Calculations with r2SCAN+rVV10 in VASP 6.6.1 gave the minimum direct gaps for 11 crystals that contain aluminium, which are tabulated below. The calculations were carried out on structures relaxed with PBEsol. Unlike the other columns, the mean atomic mass was derived from the formula rather than calculated.

| crystal | minimum direct gap (eV) | mean atomic mass (u) |
|---|---|---|
| ZnAl2GeO6 (I4/m) | 1.499 | 28.8 |
| AlInAsP (P3m1) | 1.724 | 61.9 |
| Al2GaIn3As3P3 (Cm) | 1.497 | 65.5 |
| Sc2Al3GaN6 (Cm) | 3.647 | 27.1 |
| SrAlGeH (P3m1) | 1.606 | 47.1 |
| Al3InO6 (R-3) | 4.536 | 29.2 |
| ScAlIn2N4 (Pm) | 1.356 | 44.7 |
| AlGaIn2N4 (P3m1) | 0.983 | 47.8 |
| InAlSb2 (P3m1) | 0.895 | 96.3 |
| Ga3AlN4 (P3m1) | 2.756 | 36.5 |
| GaAlN2 (P3m1) | 3.230 | 31.2 |

Crystals with a higher mean atomic mass mostly showed a smaller minimum direct gap. The tendency did not hold for AlInAsP compared with ScAlIn2N4: with a higher mean atomic mass (61.9 u against 44.7 u), AlInAsP had a larger minimum direct gap, 1.724 eV against 1.356 eV. Despite a similar mean atomic mass, 28.8 u for ZnAl2GeO6 and 29.2 u for Al3InO6, their minimum direct gap differed markedly, at 1.499 eV and 4.536 eV.